The table below lists the volume per atom and density of 16 crystals of space group Fmm2, all calculated with PBEsol in VASP.

```
crystal      volume per atom (Å³)  density (g/cm³)
Hf4TaNb2VN8                 10.63            12.14
Ta2W2C3N                    10.64            15.21
Co7Pt                       11.03            11.43
Co5Ir3                      11.94            15.15
Y3GeN3O2                    12.34             6.18
Ru                          13.46            12.46
TiAlW                       15.64             9.15
Al3GaAs2N2                  15.83             4.31
Al3InAu2                    18.25             8.94
Au12Sn3Sb                   18.53            15.91
GaIn3As2N2                  19.83             6.20
CoCu2SnSe4                  21.81             5.91
SiGeSn2                     22.00             6.38
Cd2GeSnP4                   23.61             4.75
CdCu2GeTe4                  28.04             6.09
K2HgSnTe2S2                 36.48             4.08
```

The largest volume per atom in the table belongs to K2HgSnTe2S2, at 36.48 Å³, and the smallest to Hf4TaNb2VN8, at 10.63 Å³. On the whole, crystals with a higher density have a smaller volume per atom, though there are exceptions. Au12Sn3Sb does not fit this tendency: its density is higher than that of Co7Pt (15.91 g/cm³ against 11.43 g/cm³), yet its volume per atom is larger (18.53 Å³ against 11.03 Å³). That Au12Sn3Sb is denser than Co7Pt despite its larger volume per atom follows from its heavier atoms. The mean atomic mass is 178 u for Au12Sn3Sb and 76 u for Co7Pt, and since density is mean atomic mass divided by volume per atom, this accounts for the difference. Likewise, when we compare SiGeSn2 with Al3GaAs2N2, SiGeSn2 has the higher density of the two, at 6.38 g/cm³ versus 4.31 g/cm³, whereas its volume per atom, 22.00 Å³, is larger than that of Al3GaAs2N2, which is 15.83 Å³. In SiGeSn2 the atoms occupy more room than in Al3GaAs2N2, yet SiGeSn2 is the denser of the two. The heavier average mass of its atoms, 85 u against 41 u, explains this fully, because density is the mean atomic mass over the volume per atom. Among the crystals, 5 contain tin. Their mean volume per atom is 24.49 Å³, whereas that of the others is 15.24 Å³. Compare Y3GeN3O2 with CdCu2GeTe4. The density is almost equal (6.18 g/cm³ against 6.09 g/cm³), while the volume per atom is 12.34 Å³ for the one and 28.04 Å³ for the other.